Formation energy, density and bulk modulus for crystals of space group P3m1 that contain iridium, as calculated

Calculations with MACE-MPA-0 in MACE give the formation energy, density and bulk modulus for the 18 crystals of space group P3m1 that contain iridium in the table below.

| crystal | formation energy (eV/atom) | density (g/cm³) | bulk modulus (GPa) |
|---|---|---|---|
| Co2NiIr | 0.064 | 12.630 | 241.73 |
| AlCuIr | -0.230 | 11.443 | 169.76 |
| NiCuIr | 0.066 | 13.729 | 221.78 |
| NiIr2Ru | 0.064 | 16.667 | 311.69 |
| Co3Ir2Ru | 0.078 | 14.197 | 277.67 |
| PdIrRuSi6 | -0.341 | 6.656 | 164.07 |
| Co8Ag3Ir3 | 0.223 | 12.143 | 183.99 |
| Cs2Rb2CuIrC4 | 0.102 | 4.492 | 30.42 |
| NiIrRuSi6 | -0.391 | 6.481 | 167.51 |
| CoIrRu | 0.096 | 14.689 | 286.95 |
| Al3NiIrRu | -0.772 | 9.087 | 208.10 |
| Al3Pt4Ir | -0.654 | 14.649 | 196.08 |
| Co8Pd3Ir3 | 0.080 | 12.588 | 214.24 |
| Pt3Ir5Si4 | -0.454 | 15.305 | 192.70 |
| NiCu2Ir | 0.083 | 12.489 | 194.46 |
| Co2Ir | 0.038 | 13.845 | 261.82 |
| CuAgPtIr | 0.149 | 15.413 | 172.71 |
| Ni2Ir3RuSi3 | -0.185 | 11.247 | 189.50 |

On the whole, the density is higher where the bulk modulus is higher, although this is a tendency and not a strict rule. Co2NiIr and CuAgPtIr go against this. Although Co2NiIr has the higher bulk modulus of the two (241.73 GPa and 172.71 GPa), its density of 12.630 g/cm³ is lower than the 15.413 g/cm³ of CuAgPtIr.

A further exception is found for NiCuIr and Pt3Ir5Si4. The bulk modulus of NiCuIr is higher (221.78 GPa against 192.70 GPa), but its density of 13.729 g/cm³ is lower than the 15.305 g/cm³ of Pt3Ir5Si4. Of all the crystals in the table, NiIr2Ru has the highest bulk modulus, 311.69 GPa, and Cs2Rb2CuIrC4 the lowest, 30.42 GPa.